For 11 crystals of space group P2_1/m, the table gives the band gaps as calculated with r2SCAN in Quantum ESPRESSO 7.5. Before these calculations, the structures were relaxed with PBEsol. Unlike the other columns, the mean atomic mass is fixed by the chemical formula.

| crystal | mean atomic mass (u) | band gap (eV) |
|---|---|---|
| Li2CO3 | 12 | 5.62 |
| CoNiPd2Pt2 | 120 | 0.00 |
| Na2NiO2 | 27 | 0.89 |
| RbHS | 40 | 3.64 |
| ZrTiSi2 | 49 | 0.00 |
| Y2Si2O7 | 31 | 5.89 |
| KHS | 24 | 3.89 |
| PdPtSi2 | 89 | 0.00 |
| Ag2CO3 | 46 | 0.76 |
| LaCN2Cl | 43 | 3.97 |
| NaHO | 13 | 3.69 |

Crystals with a larger band gap mostly have a lower mean atomic mass. Y2Si2O7 and NaHO run against this tendency. Y2Si2O7 has the larger band gap, 5.89 eV against 3.69 eV, but its mean atomic mass, 31 u, is higher than the 13 u of NaHO.